### Crystals of space group P4/mmm, formation energy, maximum atomic spin moment, density and degree of spin polarisation near the Fermi level from calculation

The table lists the calculated formation energy, maximum atomic spin moment, density and degree of spin polarisation near the Fermi level of 11 crystals of space group P4/mmm, obtained with PBE in the unnamed code.

```
crystal    formation energy (eV/atom)  max. spin moment of an atom (μB)  density (g/cm³)  degree of spin polarisation (%)
BaLaCo2O6                     -1.9450                               1.7            6.928                            75.71
CaMgV2P4                      -0.3493                               1.1            3.484                            72.88
Ba2VPO6                       -2.2601                               1.3            6.129                            68.76
Fe4Co3Pd                      -0.0003                               2.9            8.630                            68.34
VZn2Ge                         0.0124                               0.9            7.301                            58.49
Ba2VBiO6                      -2.1686                               0.5            6.869                            55.06
Ba2TaRuO6                     -2.4271                               0.6            7.949                            37.89
Ba2MoGeO6                     -2.2230                               0.5            6.678                            24.18
RuSnPb2O6                     -1.0869                               0.8            9.082                             7.86
VAl2Ge                        -0.0123                               1.2            4.878                             1.82
SrFe2SnO6                     -1.5153                               2.7            6.058                             1.38
```

The highest degree of spin polarisation near the Fermi level, 75.71 %, belongs to BaLaCo2O6, the lowest, 1.38 %, to SrFe2SnO6. The degree of spin polarisation near the Fermi level of these crystals shows no clear dependence on their maximum atomic spin moment.